## Formation energy, lattice parameter c and mean nearest-neighbour distance of crystals of space group C222 that contain nitrogen

For 10 crystals of space group C222 that contain nitrogen, we calculated the formation energy, lattice parameter c and mean nearest-neighbour distance with PBEsol in Quantum ESPRESSO, and the results are gathered in the table below. Unlike the other columns, the mean atomic mass needs no calculation of the crystal. The formula fixes it.

```json
[
  {"crystal": "Y2Sc5AlN8", "mean atomic mass (u)": 33.85, "formation energy (eV/atom)": -1.82, "c (Å)": 6.44, "mean nearest-neighbour distance (Å)": 2.2226},
  {"crystal": "Ta4Nb4SiCN4", "mean atomic mass (u)": 85.11, "formation energy (eV/atom)": -0.70, "c (Å)": 6.40, "mean nearest-neighbour distance (Å)": 2.1371},
  {"crystal": "Ti8CN3", "mean atomic mass (u)": 36.41, "formation energy (eV/atom)": -1.28, "c (Å)": 5.84, "mean nearest-neighbour distance (Å)": 2.0427},
  {"crystal": "Ta4W4SiCN4", "mean atomic mass (u)": 111.09, "formation energy (eV/atom)": -0.22, "c (Å)": 6.24, "mean nearest-neighbour distance (Å)": 2.1150},
  {"crystal": "Li2Ta3NbIn2N8", "mean atomic mass (u)": 61.96, "formation energy (eV/atom)": -0.72, "c (Å)": 6.16, "mean nearest-neighbour distance (Å)": 2.1465},
  {"crystal": "Ti8C3N", "mean atomic mass (u)": 36.08, "formation energy (eV/atom)": -0.87, "c (Å)": 5.92, "mean nearest-neighbour distance (Å)": 2.0699},
  {"crystal": "Cr8CN3", "mean atomic mass (u)": 39.17, "formation energy (eV/atom)": -0.37, "c (Å)": 5.49, "mean nearest-neighbour distance (Å)": 1.8909},
  {"crystal": "Y2Sc5InN8", "mean atomic mass (u)": 39.34, "formation energy (eV/atom)": -1.71, "c (Å)": 6.52, "mean nearest-neighbour distance (Å)": 2.2411},
  {"crystal": "Zr4Ta4SiCN4", "mean atomic mass (u)": 84.63, "formation energy (eV/atom)": -0.93, "c (Å)": 6.59, "mean nearest-neighbour distance (Å)": 2.1756},
  {"crystal": "Y2Sc5GaN8", "mean atomic mass (u)": 36.52, "formation energy (eV/atom)": -1.71, "c (Å)": 6.46, "mean nearest-neighbour distance (Å)": 2.2373}
]
```

Zr4Ta4SiCN4 has the largest lattice parameter c of the table, 6.59 Å. At the other end is Cr8CN3, with 5.49 Å. There is a general tendency for the lattice parameter c to be larger in crystals whose mean nearest-neighbour distance is larger. An exception appears with Y2Sc5GaN8 and Zr4Ta4SiCN4. The lattice parameter c of Y2Sc5GaN8 is smaller (6.46 Å, against 6.59 Å for Zr4Ta4SiCN4), even though Y2Sc5GaN8 has the larger mean nearest-neighbour distance (2.2373 Å, against 2.1756 Å). The mean lattice parameter c is 6.47 Å among the 3 crystals that contain yttrium and 6.09 Å among the rest. The series Y2Sc5AlN8 6.44 Å, Y2Sc5GaN8 6.46 Å, Y2Sc5InN8 6.52 Å changes only one element, taken from successive rows of one group. The lattice parameter c grows at every step.

These calculations are silent on whether the crystals can be made in practice. Several of them may exist only on paper.